The rows hold 7 crystals of space group P4mm that contain selenium. Their lattice parameter a and formation energy are calculated values, obtained with r2SCAN+rVV10 in the unnamed plane-wave code.

| crystal | a (Å) | formation energy (eV/atom) |
|---|---|---|
| ZnGeSe2 | 4.9127 | -0.0829 |
| CdGeSe2 | 5.0140 | -0.0912 |
| GeSnSe2 | 4.9638 | -0.1357 |
| GePbSe2 | 5.0508 | -0.2300 |
| CdSnSe2 | 5.2130 | -0.2997 |
| CdPbSe2 | 5.2679 | -0.4225 |
| Cu2Bi2SeSO2 | 3.8776 | -0.8018 |

At the top for lattice parameter a stands CdPbSe2, with 5.2679 Å. At the bottom stands Cu2Bi2SeSO2, with 3.8776 Å. Across these rows, lattice parameter a and formation energy vary without a clear pattern. The 3 crystals that contain cadmium have a mean lattice parameter a of 5.1650 Å. The others average 4.7012 Å. Down one group of the periodic table: CdGeSe2 5.0140 Å, CdSnSe2 5.2130 Å, CdPbSe2 5.2679 Å. The lattice parameter a rises at each step.